## Calculated bulk modulus, density, Young's modulus and Poisson's ratio for crystals of four elements

In this section we look at 15 crystals of four elements, whose bulk modulus, density, Young's modulus and Poisson's ratio were calculated with PBE+D3(BJ) in the unnamed plane-wave code and are given in the table below.

```
crystal             bulk modulus (GPa)  density (g/cm³)  Young's modulus (GPa)  Poisson's ratio
KYI2F2 (R3m)                        23              4.3                  20.06           0.3538
CdBiClO2 (P2_1/m)                   46              6.8                  49.48           0.3221
ScInSiS (P3m1)                      54              3.8                  59.31           0.3160
LuTlAsCl (R3m)                      24              7.3                  33.99           0.2601
La3YGe2I4 (Pm)                      25              5.4                  36.19           0.2571
AlBPN (P-6m2)                       84              2.4                 125.13           0.2519
GeSnSe2S2 (P2_1/m)                  37              5.1                  55.43           0.2503
Nb2Se3SBr4 (Cm)                     27              5.2                  40.21           0.2496
SiGeSe2S2 (P2_1/m)                  41              4.4                  61.72           0.2487
PtSnSe2S2 (Pm)                      45              7.0                  70.83           0.2402
PtSnSe2S2 (P2/m)                    43              6.9                  67.94           0.2358
LaY3I4O4 (I4mm)                     35              5.6                  58.60           0.2192
LaYI2O2 (Imma)                      34              5.8                  56.84           0.2186
PtW3Se6S2 (P3m1)                    53              9.2                  90.36           0.2136
ZrHf2TiS8 (P2/m)                    40              5.0                  70.17           0.2102
```

In the table, AlBPN has the highest bulk modulus and KYI2F2 the lowest, with values of 84 GPa and 23 GPa respectively. On the whole, crystals with a higher bulk modulus also tend to have a higher Young's modulus, although the trend is not without exceptions. Looking closely, CdBiClO2 and ZrHf2TiS8 do not fit the pattern. The bulk modulus is 46 GPa for CdBiClO2 and 40 GPa for ZrHf2TiS8, while the Young's modulus is 49.48 GPa for CdBiClO2 and 70.17 GPa for ZrHf2TiS8, so the Young's modulus of CdBiClO2 is lower. If we separate out the 4 crystals that contain yttrium, their mean bulk modulus comes to 29 GPa, compared with 45 GPa for the others.